Using SevenNet and SevenNet-0, we obtained the formation energy, shear modulus and Debye temperature of 18 crystals of four elements, listed in the table that follows. The mean atomic mass listed alongside is simply derived from each formula.

```
crystal             formation energy (eV/atom)  shear modulus (GPa)  elastic Debye temperature (K)  mean atomic mass (u)
Fe2Co3Ni6Pt (Pm)                         -0.01                   57                          352.6                  69.6
MnFeNiPt (P2/m)                          -0.03                   66                          334.2                  91.1
TiTa3Cr2C6 (P3)                          -0.04                   45                          325.6                  63.9
Nb8Ni2SiSn (P422)                        -0.19                   36                          273.5                  84.0
VNiSiGe (Pm)                             -0.34                   47                          380.9                  52.6
NiIr3Si2Ge2 (Fmm2)                       -0.44                   35                          234.9                 104.6
KSrFe4As4 (C2/m)                         -0.45                   26                          266.4                  65.0
Ta3Co3SiGe2 (P-6)                        -0.47                   42                          263.5                  99.2
Zn3HgSe2S2 (P3m1)                        -0.59                   20                          223.4                  77.3
ZrHf2CN (R3m)                            -1.14                   56                          312.6                  94.8
BaCuAgO2 (C2/c)                          -1.28                   22                          241.0                  68.1
TiIr2RuO8 (Cmm2)                         -1.39                   65                          422.3                  55.1
MgZn6CdO8 (Pm)                           -1.55                   36                          373.6                  41.1
Hf2TiNbN4 (Cmmm)                         -1.59                   94                          452.4                  69.2
TiSiN2O (Cm)                             -1.75                   58                          619.6                  24.0
Ca2IrSnO6 (P4/mmm)                       -1.77                   51                          408.7                  48.7
Zr2SiSnO8 (I-4m2)                        -2.68                   60                          496.9                  38.1
Sr2TiNbO6 (P4/mmm)                       -2.99                   79                          547.8                  41.2
```

TiSiN2O has the highest Debye temperature in the table, at 619.6 K, and Zn3HgSe2S2 has the lowest Debye temperature, at 223.4 K. On the whole, the shear modulus rises with the Debye temperature.

One departure concerns MgZn6CdO8 and ZrHf2CN. With 373.6 K, MgZn6CdO8 has a higher Debye temperature than ZrHf2CN with 312.6 K, but its shear modulus is lower: 36 GPa compared with 56 GPa. Splitting the table, we find a mean Debye temperature of 473.5 K for the 5 crystals that contain titanium and of 320.2 K for all others.